For 14 iron-doped crystals, the maximum atomic spin moment, density of states near the Fermi level and substitution energy were calculated with r2SCAN, using VASP, and the results are collected in the following table.

```json
[
  {"crystal": "CrO2", "crystal structure": "P4_2/mnm", "defect": "Fe-doped, cell of 24 atoms", "max. spin moment of an atom (μB)": 2.248, "DOS within 0.4 eV of the Fermi level (states/eV per atom)": 0.268, "substitution energy (eV)": 2.7},
  {"crystal": "PtIrMo6", "crystal structure": "Pm-3", "defect": "Fe-doped, cell of 32 atoms", "max. spin moment of an atom (μB)": 2.824, "DOS within 0.4 eV of the Fermi level (states/eV per atom)": 0.939, "substitution energy (eV)": 0.5},
  {"crystal": "Sr3CrN3", "crystal structure": "P6_3/m", "defect": "Fe-doped, cell of 28 atoms", "max. spin moment of an atom (μB)": 2.041, "DOS within 0.4 eV of the Fermi level (states/eV per atom)": 0.203, "substitution energy (eV)": 1.0},
  {"crystal": "HgPt5P", "crystal structure": "P4/mmm", "defect": "Fe-doped, cell of 28 atoms", "max. spin moment of an atom (μB)": 3.321, "DOS within 0.4 eV of the Fermi level (states/eV per atom)": 0.412, "substitution energy (eV)": 0.3},
  {"crystal": "MnRu2Sb", "crystal structure": "Heusler", "defect": "Fe-doped, cell of 32 atoms", "max. spin moment of an atom (μB)": 3.801, "DOS within 0.4 eV of the Fermi level (states/eV per atom)": 0.484, "substitution energy (eV)": 0.4},
  {"crystal": "Cu3Pt", "crystal structure": "Cu3Au type", "defect": "Fe-doped, cell of 32 atoms", "max. spin moment of an atom (μB)": 3.200, "DOS within 0.4 eV of the Fermi level (states/eV per atom)": 0.434, "substitution energy (eV)": 1.3},
  {"crystal": "WSi2", "crystal structure": "I4/mmm", "defect": "Fe-doped, cell of 27 atoms", "max. spin moment of an atom (μB)": 1.933, "DOS within 0.4 eV of the Fermi level (states/eV per atom)": 0.115, "substitution energy (eV)": 1.3},
  {"crystal": "CoSi2", "crystal structure": "fluorite", "defect": "Fe-doped, cell of 48 atoms", "max. spin moment of an atom (μB)": 2.712, "DOS within 0.4 eV of the Fermi level (states/eV per atom)": 0.364, "substitution energy (eV)": 1.1},
  {"crystal": "Al4CoPtRu2", "crystal structure": "P4/mmm", "defect": "Fe-doped, cell of 32 atoms", "max. spin moment of an atom (μB)": 1.625, "DOS within 0.4 eV of the Fermi level (states/eV per atom)": 0.306, "substitution energy (eV)": 0.6},
  {"crystal": "CrCo2Si", "crystal structure": "Heusler", "defect": "Fe-doped, cell of 32 atoms", "max. spin moment of an atom (μB)": 2.925, "DOS within 0.4 eV of the Fermi level (states/eV per atom)": 0.396, "substitution energy (eV)": -0.5},
  {"crystal": "AuPt3", "crystal structure": "Cu3Au type", "defect": "Fe-doped, cell of 32 atoms", "max. spin moment of an atom (μB)": 3.572, "DOS within 0.4 eV of the Fermi level (states/eV per atom)": 0.929, "substitution energy (eV)": -1.4},
  {"crystal": "CrRh3", "crystal structure": "Cu3Au type", "defect": "Fe-doped, cell of 32 atoms", "max. spin moment of an atom (μB)": 3.279, "DOS within 0.4 eV of the Fermi level (states/eV per atom)": 1.005, "substitution energy (eV)": 0.3},
  {"crystal": "CuAsS", "crystal structure": "Pnma", "defect": "Fe-doped, cell of 24 atoms", "max. spin moment of an atom (μB)": 2.773, "DOS within 0.4 eV of the Fermi level (states/eV per atom)": 0.097, "substitution energy (eV)": 0.4},
  {"crystal": "NbN", "crystal structure": "WC type", "defect": "Fe-doped, cell of 36 atoms", "max. spin moment of an atom (μB)": 3.020, "DOS within 0.4 eV of the Fermi level (states/eV per atom)": 0.142, "substitution energy (eV)": 2.8}
]
```

Of the crystals listed, Fe-doped MnRu2Sb has the largest maximum atomic spin moment (3.801 μB), while Fe-doped Al4CoPtRu2 has the smallest maximum atomic spin moment (1.625 μB). As a rule, though not without exceptions, the maximum atomic spin moment is larger for those crystals whose density of states near the Fermi level is higher. The trend does not hold for Fe-doped Al4CoPtRu2 and Fe-doped CuAsS: although Fe-doped Al4CoPtRu2 has the higher density of states near the Fermi level of the two (0.306 states/eV per atom against 0.097 states/eV per atom), its maximum atomic spin moment of 1.625 μB is smaller than the 2.773 μB of Fe-doped CuAsS.

The defects are neutral, and their energies are given for atoms exchanged with the pure elements.